**Calculated mean nearest-neighbour distance, formation energy and band gap of crystals of space group C2**

Listed below are the mean nearest-neighbour distance, formation energy and band gap of 6 crystals of space group C2, as calculated in VASP with r2SCAN. The mean atomic mass requires no calculation. It is obtained from the formula of each crystal.

| crystal | mean nearest-neighbour distance (Å) | mean atomic mass (u) | formation energy (eV/atom) | band gap (eV) |
|---|---|---|---|---|
| Cd2Si2Sb3As | 2.537 | 90 | -0.0258 | 0.5 |
| Zr2HfTiS2O6 | 2.025 | 47 | -2.9306 | 1.5 |
| Pd5Pt3W4 | 2.720 | 154 | -0.1787 | 0.0 |
| ZrHf5C2 | 2.270 | 126 | -0.5277 | 0.0 |
| Fe4SeS5 | 2.238 | 46 | -0.3188 | 0.0 |
| TaVMo8Si3Ge3 | 2.536 | 81 | -0.2999 | 0.0 |

Of the crystals in the table, Pd5Pt3W4 has the largest mean nearest-neighbour distance (2.720 Å) and Zr2HfTiS2O6 the smallest (2.025 Å). On the whole, the formation energy is higher where the mean nearest-neighbour distance is larger. Pd5Pt3W4 departs from this tendency: its mean nearest-neighbour distance is larger than that of Cd2Si2Sb3As (2.720 Å against 2.537 Å), yet its formation energy is lower (-0.1787 eV/atom against -0.0258 eV/atom).

Calculations of this kind do not establish whether all of these crystals can be synthesised, and some of them exist only on paper.